Table of volume per atom, effective hole mass and band gap: crystals that contain niobium

The volume per atom, effective hole mass and band gap of 15 crystals that contain niobium were computed with VASP 6.6.1, using r2SCAN, and are shown in the following table. The mean atomic mass in the table is not a result of the calculations. It follows directly from the formula.

```
crystal         structure  volume per atom (Å³)  mean atomic mass (u)  hole mass (mₑ)  band gap (eV)
NbAlSn2O6            Amm2                12.567                 45.33             0.5           1.76
La3Y3Nb2O14            Pm                13.993                 49.69             2.0           3.40
TaNbO5                 P1                12.878                 50.55             2.0           3.11
Nb2Pd3Se8            Pbam                23.382                 87.45             0.7           0.71
NbAlO4             P2_1/c                 9.407                 30.65             1.6           1.97
NbFeO4               P2/c                10.887                 35.46             1.6           1.32
YNbNi2Sn2             R3m                19.483                 89.44             0.8           0.48
K6TaNbSe8              R3                32.647                 71.26             1.2           2.18
Sc2TaNbO8            Immm                11.933                 40.98             2.1           2.68
LaY5Nb2O14           C2/m                13.343                 45.15             2.0           3.39
NbBO4            I4_1/amd                 9.067                 27.95             1.9           2.95
La3NbO7              Cmcm                14.935                 56.51             2.1           3.33
YNbO4               I-4m2                14.721                 40.97             2.8           2.30
NbRhGe       half-Heusler                17.473                 89.48             0.4           0.89
YNbO4              P2_1/c                13.115                 40.97             3.7           2.58
```

There is a tendency for the band gap to be larger when the effective hole mass is larger. Compare YNbO4 (P2_1/c) with La3Y3Nb2O14. The effective hole mass of YNbO4 (P2_1/c) is larger (3.7 mₑ against 2.0 mₑ), while its band gap is smaller (2.58 eV against 3.40 eV), contrary to the tendency.

YNbO4 (I-4m2) and TaNbO5 form a further exception. Of the two, YNbO4 (I-4m2) has the larger effective hole mass, 2.8 mₑ versus 2.0 mₑ for TaNbO5. Its band gap, however, is smaller: 2.30 eV for YNbO4 (I-4m2) and 3.11 eV for TaNbO5. Of the crystals in the table, YNbO4 (P2_1/c) has the largest effective hole mass (3.7 mₑ) and NbRhGe the smallest (0.4 mₑ). The 11 crystals that contain oxygen have a mean effective hole mass of 2.0 mₑ. For the others, the mean is 0.8 mₑ.